Computed surface energy and mean nearest-neighbour distance of selected films that contain indium

Listed below are the calculated surface energy and mean nearest-neighbour distance of 10 films that contain indium. The calculations were done with PBE in VASP 6.6.1.

```
crystal          crystal structure    film  surface energy (J/m²)  mean nearest-neighbour distance (Å)
AlGaInAs3(010)                  Cm   8.3 Å                    0.5                                 2.50
AlIn2As3(010)                   Cc  12.8 Å                    0.6                                 2.54
InTl(10-10)                   R-3m   6.0 Å                    0.2                                 3.15
NaIn(110)                CsCl type   8.0 Å                    0.4                                 3.22
In3Sn2(110)                   C2/m   4.6 Å                    0.4                                 3.10
YIn3(111)               Cu3Au type   5.4 Å                    0.7                                 3.06
InHg3(100)                    Pmmn  11.4 Å                    0.2                                 3.27
AlGaInN3(11-20)               P3m1   8.2 Å                    1.4                                 1.93
Sc2Al2InN5(110)               C2/m   8.8 Å                    1.9                                 1.98
AlGaInP3(010)                   Cm   6.0 Å                    0.8                                 2.39
```

Looking down the table, one sees that the mean nearest-neighbour distance mostly runs opposite to the surface energy: crystals with a higher surface energy usually have a smaller mean nearest-neighbour distance. The trend does not hold for YIn3(111) and AlGaInAs3(010). Although YIn3(111) has the higher surface energy of the two (0.7 J/m² against 0.5 J/m²), its mean nearest-neighbour distance is larger than that of AlGaInAs3(010) (3.06 Å against 2.50 Å). If the table is split into the 5 crystals that contain aluminium and the others, the mean surface energy is 1.0 J/m² for the first group and 0.4 J/m² for the second.